Each of the 9 crystals of space group Pm-3m that contain nitrogen in the table has its Grüneisen parameter, linear thermal expansion coefficient at 300 K and bulk modulus from a calculation with PBEsol, run in VASP 6.6.1.

```
crystal  Grüneisen parameter at 300 K  linear thermal expansion at 300 K (×10⁻⁶/K)  bulk modulus (GPa)
Ca3BiN                           1.40                                        13.14                58.5
ZrIn3N4                          2.30                                        11.87               183.0
InNi3N                           2.11                                        11.00               210.4
Zr4PN3                           2.53                                        10.19               215.9
Zr3TiN4                          1.82                                         6.46               272.5
Ti4CN3                           1.77                                         6.37               294.7
Zr4CN3                           1.74                                         5.94               262.3
Hf4CN3                           1.76                                         5.79               284.6
Hf4C3N                           1.69                                         5.57               265.7
```

The bulk modulus and the linear thermal expansion coefficient at 300 K tend to move in opposite directions: a higher bulk modulus usually comes with a smaller linear thermal expansion coefficient at 300 K. The tendency does not hold for Ti4CN3 and Hf4C3N. The bulk modulus of Ti4CN3 is higher (294.7 GPa against 265.7 GPa), but its linear thermal expansion coefficient at 300 K is larger (6.37 ×10⁻⁶/K against 5.57 ×10⁻⁶/K). The trend also fails for Zr3TiN4 relative to Zr4CN3. Although its bulk modulus is higher (272.5 GPa versus 262.3 GPa), Zr3TiN4 has a linear thermal expansion coefficient at 300 K of 6.46 ×10⁻⁶/K, which is larger than the 5.94 ×10⁻⁶/K of Zr4CN3. Averaged over the 4 crystals that contain carbon, the bulk modulus is 276.8 GPa. For the remaining crystals it is 188.1 GPa. The highest bulk modulus belongs to Ti4CN3 (294.7 GPa), the lowest bulk modulus to Ca3BiN (58.5 GPa). Along Ti4CN3 294.7 GPa, Zr4CN3 262.3 GPa, Hf4CN3 284.6 GPa, where a single element moves down its group, the bulk modulus follows no monotonic course.